## A table of single layers that contain sulfur with mean nearest-neighbour distance and minimum direct gap

The mean nearest-neighbour distance and minimum direct gap below are computed values. We got them with PBE+D3 in GPAW, for 6 single layers that contain sulfur.

```
crystal  mean nearest-neighbour distance (Å)  minimum direct gap (eV)
As2Te2S                                 2.74                    0.789
BiSbS3                                  2.74                    1.255
Bi2Te2S                                 2.98                    1.272
GaInS2                                  2.45                    1.990
Ga2SeS                                  2.43                    2.223
GaS                                     2.36                    2.551
```

Put the minimum direct gap next to the mean nearest-neighbour distance. Mostly, when one goes up, the other goes down. But look at Bi2Te2S and As2Te2S. Bi2Te2S has the larger minimum direct gap, 1.272 eV against 0.789 eV. Yet its mean nearest-neighbour distance is larger: 2.98 Å against 2.74 Å. The mean nearest-neighbour distance runs from 2.36 Å for GaS up to 2.98 Å for Bi2Te2S.